Band gap and effective electron mass for crystals that contain yttrium: calculated values

For 7 crystals that contain yttrium, the band gap and effective electron mass were calculated with revTPSS, using VASP, and are collected in the following table.

| crystal | band gap (eV) | electron mass (mₑ) |
|---|---|---|
| YAl2InN4 (Cmmm) | 0.916 | 0.147 |
| Y3AlInN5 (R3m) | 0.982 | 0.381 |
| Y2CdS4 (spinel) | 1.230 | 0.235 |
| YAlGaN3 (Imm2) | 1.448 | 0.179 |
| YScB2S6 (R-3) | 1.835 | 0.945 |
| LaYAl2O6 (I-42m) | 3.607 | 0.589 |
| LaYAl2O6 (Imm2) | 4.090 | 0.719 |

A tendency can be seen for the band gap to be larger where the effective electron mass is larger. An exception is seen with Y3AlInN5 and YAlGaN3: Y3AlInN5 has the larger effective electron mass (0.381 mₑ against 0.179 mₑ), yet its band gap (0.982 eV) is smaller than that of YAlGaN3 (1.448 eV). Averaged over the 3 crystals that contain nitrogen, the effective electron mass comes to 0.236 mₑ. The other crystals give a mean of 0.622 mₑ.